### Calculated defect formation energy, maximum shift of a host atom and outward shift of the neighbours of point defects in crystals that contain cobalt

Below we give the defect formation energy, maximum shift of a host atom and outward shift of the neighbours for 10 point defects in crystals that contain cobalt, as calculated with PBEsol in VASP.

```
crystal,crystal structure,defect,defect formation energy (eV),max. shift of a host atom (Å),mean outward shift of neighbours (Å)
CoNi,R-3m,"Co vacancy, cell of 31 atoms",1.8,0.03,-0.027
Al2CoCu,P4/mmm,"Cu-on-Co antisite, cell of 32 atoms",0.8,0.04,0.036
Fe3CoB4,Amm2,"B vacancy (site 1 of 3), cell of 23 atoms",1.5,0.05,-0.022
CoPd,R-3m,"Pd-on-Co antisite, cell of 32 atoms",0.0,0.05,0.049
FeCo2Si,Heusler,"Fe-on-Si antisite, cell of 32 atoms",1.3,0.06,0.056
MnCoNi6,P4/mmm,"Ni vacancy (next to 4 Mn and 8 Ni), cell of 31 atoms",1.8,0.10,-0.025
TiCoSb,R3m,"Co-on-Sb antisite, −2% biaxial strain in the (111) plane, cell of 24 atoms",4.0,0.13,-0.095
CoNi3Si8,Pmmm,"Ni vacancy (site 1 of 2), cell of 23 atoms",2.6,0.14,-0.122
Fe2CoNi,P4/mmm,"Fe vacancy, cell of 31 atoms",1.2,0.20,-0.064
Ti2NbCo8W,Pmm2,"Ti vacancy (next to 12 Co, 2 Ti and 2 W), cell of 23 atoms",3.4,0.31,-0.039
```

The outward shift of the neighbours and the defect formation energy run in opposite directions: where the outward shift of the neighbours is larger, the defect formation energy is usually lower. The trend does not hold for the Ni vacancy in MnCoNi6 and the Fe vacancy in Fe2CoNi. Although the outward shift of the neighbours of the Ni vacancy in MnCoNi6 is larger (-0.025 Å against -0.064 Å), its defect formation energy is higher (1.8 eV against 1.2 eV). The trend also fails for the Fe-on-Si antisite in FeCo2Si relative to the Cu-on-Co antisite in Al2CoCu. For the Fe-on-Si antisite in FeCo2Si we obtain an outward shift of the neighbours of 0.056 Å and a defect formation energy of 1.3 eV, and for the Cu-on-Co antisite in Al2CoCu the values are 0.036 Å and 0.8 eV. Thus the Fe-on-Si antisite in FeCo2Si has the larger outward shift of the neighbours but the higher defect formation energy.

Defect energies refer to neutral defects, with atoms exchanged with the pure elements.